The table lists 10 crystals with the hcp structure together with their lattice parameter a and c-axis product of resistivity and mean free path. All values were calculated with AM05 in VASP.

| crystal | a (Å) | c-axis product of resistivity and mean free path (×10⁻¹⁶ Ω m²) |
|---|---|---|
| Y | 3.608 | 6.310 |
| Tc | 2.717 | 3.799 |
| Ru | 2.686 | 3.773 |
| Sr | 4.211 | 18.852 |
| Ti | 2.901 | 9.822 |
| Hf | 3.158 | 11.213 |
| Mg | 3.183 | 8.810 |
| Os | 2.721 | 4.290 |
| Be | 2.263 | 23.658 |
| Zr | 3.184 | 9.420 |

We find no clear trend connecting c-axis product of resistivity and mean free path and lattice parameter a for these crystals. The c-axis product of resistivity and mean free path is largest for Be (23.658 ×10⁻¹⁶ Ω m²) and smallest for Ru (3.773 ×10⁻¹⁶ Ω m²).